The following table holds results for 13 crystals that contain tellurium, namely their density and volume per atom. These were computed with revTPSS in VASP.

| crystal | structure | density (g/cm³) | volume per atom (Å³) |
|---|---|---|---|
| HgPbTeSe | Pmm2 | 6.714 | 37.99 |
| CdHg3Te4 | P-43m | 7.155 | 35.53 |
| HgCdTe2 | P-4m2 | 6.663 | 35.40 |
| SnPbTe2 | P4/mmm | 7.289 | 33.10 |
| SnTe | rock salt | 6.478 | 31.57 |
| BeCd4Te3Se2 | Cm | 5.566 | 29.82 |
| LuTe | rock salt | 9.383 | 26.77 |
| PtTe2 | CdI2 type | 10.084 | 24.72 |
| Cd3TeSe2 | Immm | 7.042 | 24.48 |
| Pd2TeSe2S | P2_1 | 6.201 | 23.67 |
| ZrTe | WC type | 7.701 | 23.59 |
| PdTeSe | Pca2_1 | 8.009 | 21.63 |
| MnZnTeSe | P3m1 | 6.473 | 20.96 |

At 10.084 g/cm³, the density of PtTe2 is the highest in this set, while BeCd4Te3Se2 has the lowest density, 5.566 g/cm³. The values in the table do not show any clear tendency linking the volume per atom with the density. The density of a crystal follows from two quantities: the mean atomic mass and the volume per atom. Dividing the first, in u, by the second, in Å³, and multiplying by 1.6605 yields g/cm³. Compare PtTe2 and Cd3TeSe2: the volume per atom is nearly equal (24.72 Å³ and 24.48 Å³), yet the density differs clearly (10.084 g/cm³ and 7.042 g/cm³).